Logged here are 12 films with (100) faces with their net spin moment per atom and density of states near the Fermi level, computed at the PBEsol level using GPAW.

| crystal | crystal structure | film | net moment per atom (μB) | DOS within 0.2 eV of the Fermi level (states/eV per atom) |
|---|---|---|---|---|
| TaCrO4(100) | Cmmm | 12.9 Å | 0.48 | 0.3 |
| RbMnTe2(100) | I-4m2 | 8.6 Å | 1.00 | 0.4 |
| NbFeO4(100) | Cmmm | 9.8 Å | 0.66 | 0.5 |
| MgCuO2(100) | Pmn2_1 | 8.3 Å | 0.05 | 0.5 |
| MnFeGe2(100) | P2_1 | 4.6 Å | 1.12 | 0.7 |
| MgMnGe(100) | P4/nmm | 3.8 Å | 0.98 | 0.7 |
| CoCu(100) | P4/nmm | 7.1 Å | 0.84 | 0.9 |
| TiAu2(100) | I4/mmm | 5.1 Å | 0.22 | 1.0 |
| VRh2Sn(100) | I4/mmm | 6.0 Å | 0.37 | 1.2 |
| FeNi3(100) | I4/mmm | 5.2 Å | 1.25 | 1.2 |
| Ni3CuPd2(100) | – | 13 Å, Cu at the surface | 0.44 | 1.4 |
| NiPd(100) | C2/m | 4.3 Å | 0.58 | 1.7 |

In this table there is no clear relation between density of states near the Fermi level and net spin moment per atom. Averaged over the 3 crystals that contain manganese, the net spin moment per atom is 1.03 μB. For the remainder the average is 0.54 μB. The largest net spin moment per atom in the table belongs to FeNi3(100) (1.25 μB), and the smallest to MgCuO2(100) (0.05 μB).